Crystals of space group F-43m: density, band gap and volume per atom

I calculated the density, band gap and volume per atom of 11 crystals of space group F-43m with LDA. The program used was CP2K. The results are collected in the table. The calculations did not produce the mean atomic mass. It was worked out from the formula.

| crystal | density (g/cm³) | band gap (eV) | volume per atom (Å³) | mean atomic mass (u) |
|---|---|---|---|---|
| Zn2HgPb | 10.9 | 0.00 | 20.48 | 135 |
| GaInSb2 | 5.8 | 0.00 | 30.78 | 107 |
| CsKInAgBr6 | 4.7 | 0.00 | 30.98 | 87 |
| Ni2CuSn | 9.9 | 0.00 | 12.50 | 75 |
| ZnIn4CdO8 | 6.9 | 1.06 | 13.10 | 55 |
| RbKAlAgF6 | 4.4 | 2.83 | 14.12 | 37 |
| SnSiO4 | 2.7 | 3.22 | 21.54 | 35 |
| TiGeO4 | 2.3 | 4.32 | 21.85 | 31 |
| MgSc4ZnO8 | 4.1 | 3.59 | 11.51 | 28 |
| Mg4SiSnO8 | 4.3 | 3.50 | 10.17 | 27 |
| MgZnAl4O8 | 4.2 | 4.61 | 9.23 | 23 |

CsKInAgBr6 has a volume per atom of 30.98 Å³. This is the largest volume per atom in the table. MgZnAl4O8 has the smallest volume per atom, at 9.23 Å³. Most crystals with a larger volume per atom also show a higher mean atomic mass. This does not have to hold for every pair.

One exception can be seen when TiGeO4 is compared with Ni2CuSn. TiGeO4 has the larger volume per atom, 21.85 Å³ against 12.50 Å³. But its mean atomic mass is lower, 31 u against 75 u. A mean volume per atom of 10.30 Å³ is found for the 3 crystals that contain magnesium. The remaining crystals give a mean of 20.67 Å³.